Collected below are the formation energy, mean nearest-neighbour distance and density of 14 crystals that contain tin, obtained from LDA calculations carried out with VASP. As for the mean atomic mass, it follows from the formula alone and is not a product of the calculations.

```json
[
  {"crystal": "Ni5AgSn2", "structure": "Pm", "mean atomic mass (u)": 79.8, "formation energy (eV/atom)": -0.1239, "mean nearest-neighbour distance (Å)": 2.555, "density (g/cm³)": 10.25},
  {"crystal": "Co2NiSn2", "structure": "P3m1", "mean atomic mass (u)": 82.8, "formation energy (eV/atom)": -0.1134, "mean nearest-neighbour distance (Å)": 2.435, "density (g/cm³)": 9.45},
  {"crystal": "RhSn2", "structure": "fluorite", "mean atomic mass (u)": 113.4, "formation energy (eV/atom)": -0.4619, "mean nearest-neighbour distance (Å)": 2.718, "density (g/cm³)": 9.14},
  {"crystal": "ZnSnN2", "structure": "P2_1/c", "mean atomic mass (u)": 53.0, "formation energy (eV/atom)": -0.1743, "mean nearest-neighbour distance (Å)": 2.011, "density (g/cm³)": 6.43},
  {"crystal": "NbReWSnS8", "structure": "Pmm2", "mean atomic mass (u)": 69.8, "formation energy (eV/atom)": -0.6394, "mean nearest-neighbour distance (Å)": 2.426, "density (g/cm³)": 6.30},
  {"crystal": "SrCaSn2O6", "structure": "Pmma", "mean atomic mass (u)": 46.1, "formation energy (eV/atom)": -2.6305, "mean nearest-neighbour distance (Å)": 2.109, "density (g/cm³)": 6.08},
  {"crystal": "CuSnO2", "structure": "P4mm", "mean atomic mass (u)": 53.6, "formation energy (eV/atom)": -1.0943, "mean nearest-neighbour distance (Å)": 1.989, "density (g/cm³)": 6.05},
  {"crystal": "Ge2Sn2Se3S", "structure": "R-3m", "mean atomic mass (u)": 81.5, "formation energy (eV/atom)": -0.3426, "mean nearest-neighbour distance (Å)": 2.803, "density (g/cm³)": 5.98},
  {"crystal": "Si3Ge2Sn2C3", "structure": "R3m", "mean atomic mass (u)": 50.3, "formation energy (eV/atom)": 0.3301, "mean nearest-neighbour distance (Å)": 2.131, "density (g/cm³)": 5.30},
  {"crystal": "SnS", "structure": "P4_2/mmc", "mean atomic mass (u)": 75.4, "formation energy (eV/atom)": -0.2491, "mean nearest-neighbour distance (Å)": 2.648, "density (g/cm³)": 5.02},
  {"crystal": "SiGe2Sn", "structure": "P3m1", "mean atomic mass (u)": 73.0, "formation energy (eV/atom)": 0.0934, "mean nearest-neighbour distance (Å)": 2.475, "density (g/cm³)": 5.01},
  {"crystal": "SnS2", "structure": "CdI2 type", "mean atomic mass (u)": 60.9, "formation energy (eV/atom)": -0.5311, "mean nearest-neighbour distance (Å)": 2.561, "density (g/cm³)": 4.66},
  {"crystal": "ZrSnS4", "structure": "P2/m", "mean atomic mass (u)": 56.4, "formation energy (eV/atom)": -1.0319, "mean nearest-neighbour distance (Å)": 2.540, "density (g/cm³)": 4.35},
  {"crystal": "Si5SnC6", "structure": "P3m1", "mean atomic mass (u)": 27.6, "formation energy (eV/atom)": 0.0031, "mean nearest-neighbour distance (Å)": 1.890, "density (g/cm³)": 4.14}
]
```

Broadly speaking, mean atomic mass and mean nearest-neighbour distance move together: the crystals whose mean atomic mass is higher mostly show a larger mean nearest-neighbour distance. The tendency is not without exceptions. Thus Co2NiSn2 has a higher mean atomic mass than SnS2 (82.8 u against 60.9 u), yet its mean nearest-neighbour distance is smaller: 2.435 Å compared with 2.561 Å. The mean nearest-neighbour distance ranges from 1.890 Å for Si5SnC6 to 2.803 Å for Ge2Sn2Se3S.